**Point defects in crystals that contain nitrogen and their distance to the site's neighbours, change in volume per atom and substitution energy**

All entries are calculated values: the distance to the site's neighbours, change in volume per atom and substitution energy of 12 point defects in crystals that contain nitrogen, computed with PET-OMat-S using UPET 0.3.1.

```
crystal,crystal structure,defect,mean distance to neighbours (Å),change in volume (%),substitution energy (eV)
AlGa4B3N8,Pmm2,"Si-doped, cell of 32 atoms",1.7589,-1.818,-1.4
SiGe5N8,R-3m,"Al-doped, cell of 28 atoms",1.9151,0.277,-1.4
Ge2SiN4,Pm,"Sb-doped, cell of 28 atoms",1.9574,2.744,3.4
InN,wurtzite,"Ti-doped, cell of 36 atoms",1.9756,-1.200,-3.1
Ga2InN3,P6_3mc,"Fe-doped, cell of 36 atoms",2.0388,0.225,2.1
VMoN2,P-3m1,"Ti-doped, cell of 32 atoms",2.0915,-0.238,-2.0
Hf3VN4,Cmmm,"C-doped, cell of 32 atoms",2.2040,0.494,1.4
TaNbCN,R3m,"W-doped, cell of 28 atoms",2.2418,-0.431,1.8
CaGaN,P4/nmm,"Zr-doped, cell of 24 atoms",2.2779,-3.592,-1.7
TiN,rock salt,"P-doped, cell of 32 atoms",2.3098,3.840,3.8
ZrN,rock salt,"Ca-doped, cell of 54 atoms",2.3698,0.490,0.9
Y2ScInN4,I-4m2,"Hg-doped, cell of 32 atoms",2.4957,0.789,2.6
```

With 3.840 %, P-doped TiN has the largest change in volume per atom of all entries, whereas the change in volume per atom of Zr-doped CaGaN, -3.592 %, is the smallest. A higher substitution energy is, for most entries, accompanied by a larger change in volume per atom. This does not apply to every pair. W-doped TaNbCN has a higher substitution energy than Al-doped SiGe5N8 (1.8 eV and -1.4 eV) and nevertheless a smaller change in volume per atom (-0.431 % and 0.277 %). The tendency is also not followed by Si-doped AlGa4B3N8 relative to Ti-doped VMoN2. The substitution energy is higher for Si-doped AlGa4B3N8 (-1.4 eV) than for Ti-doped VMoN2 (-2.0 eV), whereas the change in volume per atom is smaller for Si-doped AlGa4B3N8 (-1.818 %) than for Ti-doped VMoN2 (-0.238 %). Separating the 3 crystals that contain gallium from the others gives mean changes in volume per atom of -1.728 % and 0.752 %, respectively.